We calculate the band gaps of 13 crystals that contain calcium with WC, using FLEUR, and collect the values in the table below. A relaxation with PBE precedes these calculations and supplies the crystal structures. The mean atomic mass in the table follows from the formula and is not a calculated result.

| crystal | structure | mean atomic mass (u) | band gap (eV) |
|---|---|---|---|
| CaTiO3 | Amm2 | 27 | 2.301 |
| CaZnF4 | P4/mmm | 30 | 4.036 |
| CaAs2O6 | P-31m | 32 | 3.242 |
| SrCaTi2O6 | P4/mmm | 32 | 1.808 |
| SrCaF4 | P4/mmm | 34 | 6.740 |
| Ca2TiSnO6 | P4/mmm | 34 | 1.765 |
| CaMoO3 | cubic perovskite | 37 | 0.000 |
| Ca2ZnGe | Fmmm | 55 | 0.000 |
| CaLuAl4Ge4 | P2/m | 61 | 0.000 |
| Ca2InGe | Fmmm | 67 | 0.000 |
| CaZrRh6Si4 | P6/mmm | 72 | 0.000 |
| SrCa2BiP | P4/mmm | 82 | 0.000 |
| Cs2CaSnBr6 | P4/mmm | 90 | 1.254 |

Averaged over the 3 crystals that contain germanium, the band gap is 0.000 eV, compared with 2.115 eV for the rest. Crystals with a higher mean atomic mass mostly have a smaller band gap.

Counter to this tendency, the band gap of Cs2CaSnBr6 (1.254 eV) is larger than that of CaMoO3 (0.000 eV), even though the mean atomic mass of Cs2CaSnBr6 is higher (90 u vs 37 u). Likewise, SrCaF4 reaches a higher mean atomic mass than CaTiO3, 34 u compared with 27 u, while its band gap is larger, with 6.740 eV for SrCaF4 and 2.301 eV for CaTiO3.